The values of band gap and density in the table come from r2SCAN calculations in VASP 6.6.1 on 7 crystals of space group P6_3/m.

| crystal | band gap (eV) | density (g/cm³) |
|---|---|---|
| Ge3N4 | 2.607 | 5.3 |
| BiCl3 | 3.453 | 5.0 |
| Si3N4 | 4.986 | 3.2 |
| BBr3 | 0.246 | 3.5 |
| Ta3Te4 | 0.000 | 9.5 |
| CaMg2S3O12 | 6.643 | 2.8 |
| Sn3N4 | 0.541 | 5.9 |

Where the density is higher, the band gap is usually smaller. An exception is Ge3N4, whose density of 5.3 g/cm³ is higher than that of BBr3 (3.5 g/cm³), while its band gap, 2.607 eV, is larger than that of BBr3, 0.246 eV. Replacing the element by the next one down its group, as in Si3N4 4.986 eV, Ge3N4 2.607 eV, Sn3N4 0.541 eV, decreases the band gap each time.